# Maximum atomic spin moment and gap between filled and empty levels of point defects in crystals that contain nitrogen

For 6 point defects in crystals that contain nitrogen, the maximum atomic spin moment and gap between filled and empty levels given below were calculated with HSE06, using VASP 6.6.1. The crystal structures were relaxed beforehand with r2SCAN, a different method from the one used for these values.

\begin{tabular}{lrrrr}
\hline
crystal & crystal structure & defect & max. spin moment of an atom (μB) & gap between filled and empty levels (eV) \\
\hline
Mg3BN3 & P6\_3/mmc & Fe-doped, cell of 42 atoms & 3.51 & 1.038 \\
AlN & zinc blende & 6.25\% Co & 2.92 & 1.372 \\
Si2N2O & Cmc2\_1 & Na-doped, cell of 30 atoms & 0.57 & 1.278 \\
Si3N4 & Fd-3m & 3.12\% C & 0.29 & 0.000 \\
Si2SnN4 & Pm & Ga-doped, cell of 28 atoms & 0.21 & 0.000 \\
GaN & wurtzite & Ca-doped, cell of 36 atoms & 0.17 & 0.000 \\
\hline
\end{tabular}

Where the maximum atomic spin moment is larger, the gap between filled and empty levels is mostly larger too. Fe-doped Mg3BN3 and AlN with 6.25% Co are one exception. Fe-doped Mg3BN3 has the larger maximum atomic spin moment of the two, 3.51 μB compared with 2.92 μB, while its gap between filled and empty levels, 1.038 eV, is smaller than that of AlN with 6.25% Co, 1.372 eV.